## Calculated maximum zone-centre phonon frequency without LO shift and density for crystals that contain tin

For 14 crystals that contain tin, the maximum zone-centre phonon frequency without LO shift and density given here were computed at the PBE level using CP2K 2026.2.

| crystal | structure | max. phonon at Γ, no LO shift (cm⁻¹) | density (g/cm³) |
|---|---|---|---|
| CuAuSn2 | P-3m1 | 193 | 9.484 |
| CuSn | P4/mmm | 119 | 7.685 |
| GeSnPb4 | P3m1 | 158 | 7.152 |
| SnPbTeS | Pmmn | 162 | 6.654 |
| Ge3Sn2Pb3 | P3m1 | 188 | 6.474 |
| ZnSnN2 | R3m | 578 | 6.155 |
| LiSnTeSe | R3m | 242 | 5.358 |
| Ge7Sn | Pmm2 | 262 | 5.095 |
| Si3Ge3Sn4 | R3m | 433 | 4.642 |
| InCuSn2P4 | I-4 | 328 | 4.589 |
| SiSn | Pmm2 | 383 | 4.343 |
| SiSn | zinc blende | 334 | 4.325 |
| Si3Ge4Sn | P-43m | 373 | 4.299 |
| Si5GeSn2 | Cm | 430 | 3.834 |

A higher density usually goes with a lower maximum zone-centre phonon frequency without LO shift in this table. The trend does not hold for ZnSnN2 and SiSn (zinc blende). Although the density of ZnSnN2 is higher (6.155 g/cm³ compared with 4.325 g/cm³), its maximum zone-centre phonon frequency without LO shift of 578 cm⁻¹ is higher than the 334 cm⁻¹ of SiSn (zinc blende). Likewise, Si3Ge3Sn4 has a higher density than Si3Ge4Sn (4.642 g/cm³ and 4.299 g/cm³, respectively), but a higher maximum zone-centre phonon frequency without LO shift (433 cm⁻¹ and 373 cm⁻¹). The density is highest for CuAuSn2 and lowest for Si5GeSn2, with values of 9.484 g/cm³ and 3.834 g/cm³ respectively. A mean density of 4.289 g/cm³ is found for the 5 crystals that contain silicon, against 6.516 g/cm³ for all other entries.